# Calculated maximum zone-centre phonon frequency without LO shift, mean nearest-neighbour distance and density of crystals of two elements

I calculated the maximum zone-centre phonon frequency without LO shift, mean nearest-neighbour distance and density of 12 crystals of two elements with SCAN in GPAW 26.7.0 and list the results in the table below. Unlike the other columns, the mean atomic mass requires no calculation and is derived from the formula alone.

```
crystal,structure,mean atomic mass (u),"max. phonon at Γ, no LO shift (cm⁻¹)",mean nearest-neighbour distance (Å),density (g/cm³)
Li2S,antifluorite,15.3,394.1,2.468,1.648
Al3Cu,Cu3Au type,36.1,326.2,2.747,4.091
Al3Rh,Cu3Au type,46.0,354.3,2.715,5.393
Al2Ru,I4/mmm,51.7,462.7,2.575,6.285
NbC,rock salt,52.5,507.2,2.234,7.811
CdO,zinc blende,64.2,328.8,2.190,6.591
GaNi,CsCl type,64.2,214.1,2.482,9.063
CsCl,rock salt,84.2,83.0,3.477,3.324
ZrRu,CsCl type,96.1,190.1,2.816,9.289
GeTe,R3m,100.1,127.2,2.839,6.312
NiHg,CsCl type,129.6,177.1,2.685,14.446
TaRu,CsCl type,141.0,130.3,2.720,15.114
```

- Crystals with a higher mean atomic mass tend to have a lower maximum zone-centre phonon frequency without LO shift.
- An exception: NbC has a higher mean atomic mass than Al3Cu (52.5 u against 36.1 u), yet its maximum zone-centre phonon frequency without LO shift of 507.2 cm⁻¹ is higher than the 326.2 cm⁻¹ of Al3Cu.
- I find the highest maximum zone-centre phonon frequency without LO shift for NbC and the lowest for CsCl, at 507.2 cm⁻¹ and 83.0 cm⁻¹ respectively.